Electron affinity, mean nearest-neighbour distance, minimum direct gap and ionisation energy of films with (001) faces from calculation

Calculations with PBE in Quantum ESPRESSO supply the electron affinity, mean nearest-neighbour distance, minimum direct gap and ionisation energy of 10 films with (001) faces, and the table collects the results.

| crystal | crystal structure | film | electron affinity (eV) | mean nearest-neighbour distance (Å) | minimum direct gap (eV) | ionisation energy (eV) |
|---|---|---|---|---|---|---|
| BaMgAg2O4(001) | – | 9 Å, Mg at the surface | 4.516 | 2.0804 | 0.58 | 5.092 |
| RuP4(001) | P-1 | 18.8 Å | 4.646 | 2.2281 | 0.46 | 5.067 |
| PbF2(001) | Pnma | 11.5 Å | 2.150 | 2.3966 | 4.57 | 6.524 |
| TiO2(001) | C2/m | 19.0 Å | 4.392 | 1.8626 | 2.77 | 6.920 |
| YVO4(001) | I4_1/a | 8.5 Å | 4.616 | 1.8253 | 2.66 | 7.275 |
| LuTaO4(001) | P2/c | 7.9 Å | 3.072 | 1.9378 | 3.23 | 6.307 |
| SnO2(001) | rutile | 4.9 Å | 5.813 | 1.9876 | 0.68 | 6.234 |
| CsI3(001) | Pnma | 15.7 Å | 4.140 | 3.1906 | 1.93 | 6.056 |
| LiAlO2(001) | P4_12_12 | 6.3 Å | 2.488 | 1.7473 | 3.82 | 6.311 |
| ZrSiO4(001) | I4_1/a | 10.6 Å | 3.409 | 1.7423 | 4.08 | 7.373 |

As a tendency, the crystals whose minimum direct gap is larger show a smaller electron affinity, even if a few do not fit. Compare TiO2(001) with CsI3(001): TiO2(001) has the larger minimum direct gap, 2.77 eV against 1.93 eV, while its electron affinity of 4.392 eV is larger than the 4.140 eV of CsI3(001). PbF2(001) stands out with a minimum direct gap of 4.57 eV, the largest in the table, while the minimum direct gap of RuP4(001), at 0.46 eV, is the smallest.